# Summary of density of states near the Fermi level and degree of spin polarisation near the Fermi level for crystals of space group P4mm

Calculated values of density of states near the Fermi level and degree of spin polarisation near the Fermi level are given below for 8 crystals of space group P4mm. All calculations used r2SCAN and were run in GPAW 26.7.0. Structural relaxation was carried out separately, with PBE, prior to these calculations.

```
crystal,DOS within 0.2 eV of the Fermi level (states/eV per atom),degree of spin polarisation (%)
Ce2AlCo2As,1.222,59.47
CrFe2Ni,0.687,5.54
MnCo2Pt,0.679,27.95
BaV2C2,0.611,13.05
TiCoRuW,0.574,20.64
TiNbCoRu,0.497,31.28
TiTaCoRu,0.480,46.92
MnZnAlCu,0.373,4.53
```

In this table there is no clear relationship between degree of spin polarisation near the Fermi level and density of states near the Fermi level. The density of states near the Fermi level ranges from 0.373 states/eV per atom for MnZnAlCu to 1.222 states/eV per atom for Ce2AlCo2As.

These results say nothing about whether every crystal listed can be synthesised. Some are known only from calculation.